### Overview of degree of spin polarisation near the Fermi level, density of states near the Fermi level, Fermi velocity and net spin moment per atom for crystals of space group Pmm2

I've put the degree of spin polarisation near the Fermi level, density of states near the Fermi level, Fermi velocity and net spin moment per atom of 7 crystals of space group Pmm2 into the table below. The figures come from r2SCAN calculations run in VASP 6.6.1. The structures had already been relaxed with PBEsol before any of these calculations.

```
crystal   degree of spin polarisation (%)  DOS within 0.2 eV of the Fermi level (states/eV per atom)  mean Fermi velocity (×10⁵ m/s)  net moment per atom (μB)
CoNiSi2                                28                                                        0.2                            5.25                       0.1
MnCoNiPd                               45                                                        0.5                            4.53                       1.7
HfFeCoNi                               54                                                        0.6                            2.94                       1.0
Ni3Ir                                  56                                                        1.4                            2.27                       0.7
FeCoNiPt                               65                                                        0.8                            3.19                       1.5
CoCu2Ag                                65                                                        0.9                            2.94                       0.4
Fe2NiPt                                66                                                        0.8                            3.16                       1.7
```

The density of states near the Fermi level ranges from 0.2 states/eV per atom for CoNiSi2 up to 1.4 states/eV per atom for Ni3Ir. On the whole, crystals with a higher Fermi velocity have a lower density of states near the Fermi level, though not without exceptions. FeCoNiPt goes against this: its Fermi velocity is higher than that of HfFeCoNi (3.19 ×10⁵ m/s against 2.94 ×10⁵ m/s), yet its density of states near the Fermi level is higher (0.8 states/eV per atom against 0.6 states/eV per atom).